## Crystals that contain oxygen, calculated band gaps

The table holds band gaps for 9 crystals that contain oxygen. The values come from LDA calculations run in FLEUR. The geometries come from a prior relaxation with PBEsol. No calculation lies behind the mean atomic mass. The formula fixes it.

| crystal | mean atomic mass (u) | band gap (eV) |
|---|---|---|
| Lu2O3 (P6/mmm) | 80 | 1.8 |
| LaLuO3 (Pnma) | 72 | 4.1 |
| Ba2NiWO6 (Fm-3m) | 61 | 0.6 |
| AlFeBi2O6 (C2/m) | 60 | 0.0 |
| Ca6GeSnO2 (Fm-3m) | 46 | 0.0 |
| Sr2MnFeO6 (P4/mmm) | 38 | 0.0 |
| Mg2ZnCdO4 (P4/mmm) | 36 | 0.2 |
| LiNiSO (P3m1) | 28 | 0.0 |
| SiO2 (P3_121) | 20 | 5.5 |

Here band gap and mean atomic mass vary without a clear connection.